## Table of band gaps for crystals of space group Pmmm that contain nitrogen

For 8 crystals of space group Pmmm that contain nitrogen, the table gives the band gaps as calculated in VASP at the r2SCAN level. The crystal structures were relaxed with PBEsol before these calculations. Mean atomic masses need no calculation of the kind above. They are read off the chemical formula.

| crystal | band gap (eV) | mean atomic mass (u) |
|---|---|---|
| Sc2InN3 | 1.097 | 41.13 |
| Zr5CrN6 | 0.000 | 49.35 |
| Zr5TiN6 | 0.000 | 49.00 |
| Y2InN3 | 1.001 | 55.78 |
| YAl2GaN4 | 2.405 | 33.58 |
| TiCrCN | 0.000 | 31.47 |
| Nb2CN | 0.000 | 52.96 |
| Y3ScIn2N6 | 0.850 | 52.11 |

No clear trend links the mean atomic mass to the band gap across these crystals. The 3 crystals that contain yttrium have a mean band gap of 1.419 eV, the others a mean of 0.219 eV.